### Density and volume per atom for crystals of space group Cmc2_1

The table below gives calculated density and volume per atom for 10 crystals of space group Cmc2_1, obtained with PET-OMat-S as implemented in UPET 0.3.1. Mean atomic masses are included for reference and are derived from the formulae, not from the calculations.

```
crystal   mean atomic mass (u)  density (g/cm³)  volume per atom (Å³)
ScTaO4                      48            6.148                13.049
Ge2N2O                      38            4.397                14.296
Bi2SiO5                     66            7.547                14.467
BaMg2Sb2                    86            4.520                31.556
Pt4Si3Ge                   117           12.393                15.698
AlB2N3                      15            3.424                 7.324
Si2N2O                      20            2.737                12.156
NiRu3                       90           11.443                13.129
Ti3N2O3                     27            3.883                11.740
MgZnCdO3                    42            5.071                13.650
```

Of the crystals listed, AlB2N3 has the smallest volume per atom (7.324 Å³) and BaMg2Sb2 the largest (31.556 Å³). There is a broad tendency for a higher mean atomic mass to go with a larger volume per atom.

One counter-example is ScTaO4, whose mean atomic mass of 48 u is higher than the 38 u of Ge2N2O. Even so, its volume per atom is smaller, at 13.049 Å³ compared with 14.296 Å³. The mean volume per atom is 11.379 Å³ for the 4 crystals that contain nitrogen and 16.925 Å³ for those that do not.